Below are 12 films with (11-20) faces that contain sulfur with their mean nearest-neighbour distance and minimum direct gap. The values come from calculations with LDA, run in VASP.

| crystal | crystal structure | film | mean nearest-neighbour distance (Å) | minimum direct gap (eV) |
|---|---|---|---|---|
| PbS(11-20) | NiAs type | 12.2 Å | 2.7830 | 0.502 |
| Pb2SeS(11-20) | R3m | 8.4 Å | 2.7427 | 1.097 |
| CdHgTeS(11-20) | P3m1 | 8.7 Å | 2.5372 | 1.022 |
| Cd2TeS(11-20) | P3m1 | 6.5 Å | 2.5292 | 1.703 |
| MgSnSeS(11-20) | R3m | 7.8 Å | 2.5132 | 1.317 |
| Zr2HfS6(11-20) | P-3m1 | 9.3 Å | 2.4683 | 0.562 |
| Mg4Se3S(11-20) | R3m | 8.2 Å | 2.4496 | 2.836 |
| Mg2SeS(11-20) | R3m | 14.2 Å | 2.4257 | 2.803 |
| MgHgS2(11-20) | R3m | 8.1 Å | 2.4038 | 1.678 |
| Zn4SeS3(11-20) | P3m1 | 5.7 Å | 2.2609 | 2.618 |
| ZnS(11-20) | R3m | 7.5 Å | 2.2406 | 2.629 |
| MgZn4S5(11-20) | R3m | 3.8 Å | 2.2264 | 2.730 |

- A larger mean nearest-neighbour distance goes with a smaller minimum direct gap in most cases here.
- Not every pair fits. For Mg4Se3S(11-20) the mean nearest-neighbour distance is 2.4496 Å, for Zn4SeS3(11-20) it is 2.2609 Å, so Mg4Se3S(11-20) has the larger mean nearest-neighbour distance. Its minimum direct gap, 2.836 eV, is still larger than that of Zn4SeS3(11-20), 2.618 eV.
- Pb2SeS(11-20) and Zr2HfS6(11-20) likewise do not follow the tendency. With 2.7427 Å, the mean nearest-neighbour distance of Pb2SeS(11-20) is larger than the 2.4683 Å of Zr2HfS6(11-20). Its minimum direct gap of 1.097 eV is nonetheless larger than 0.562 eV.
- The minimum direct gap is largest for Mg4Se3S(11-20) (2.836 eV) and smallest for PbS(11-20) (0.502 eV).
- For mean nearest-neighbour distance, Mg2SeS(11-20) and MgHgS2(11-20) are close, at 2.4257 Å and 2.4038 Å. For minimum direct gap they are far apart, at 2.803 eV and 1.678 eV.